# Calculated density of states near the Fermi level and maximum atomic spin moment for sheets that contain vanadium

For 8 sheets that contain vanadium, the density of states near the Fermi level and maximum atomic spin moment were calculated with LDA. The calculations were done in GPAW. The table shows the results. Before these calculations, all structures were relaxed with PBE+D3(BJ).

\begin{tabular}{lrrr}
\hline
crystal & form & DOS within 0.2 eV of the Fermi level (states/eV per atom) & max. spin moment of an atom (μB) \\
\hline
VSe2 & 3 layers & 0.76 & 0.000 \\
TiVTe2Se2 & 2 layers & 0.67 & 0.882 \\
Hf2VSe6 & single layer & 0.53 & 1.070 \\
VPtSe3S & 2 layers & 0.50 & 0.848 \\
VAsBr & parallel, As over Br & 0.99 & 0.496 \\
VTe2 & 2 layers & 0.85 & 0.005 \\
VRhGe2Te6 & 2 layers & 0.51 & 1.814 \\
TaVSnS6 & single layer & 0.57 & 0.983 \\
\hline
\end{tabular}

When the density of states near the Fermi level is higher, the maximum atomic spin moment is usually smaller. The trend does not hold for Hf2VSe6 and VPtSe3S. Hf2VSe6 has a density of states near the Fermi level of 0.53 states/eV per atom, while VPtSe3S has 0.50 states/eV per atom. However, Hf2VSe6 has a maximum atomic spin moment of 1.070 μB, which is larger than the 0.848 μB of VPtSe3S.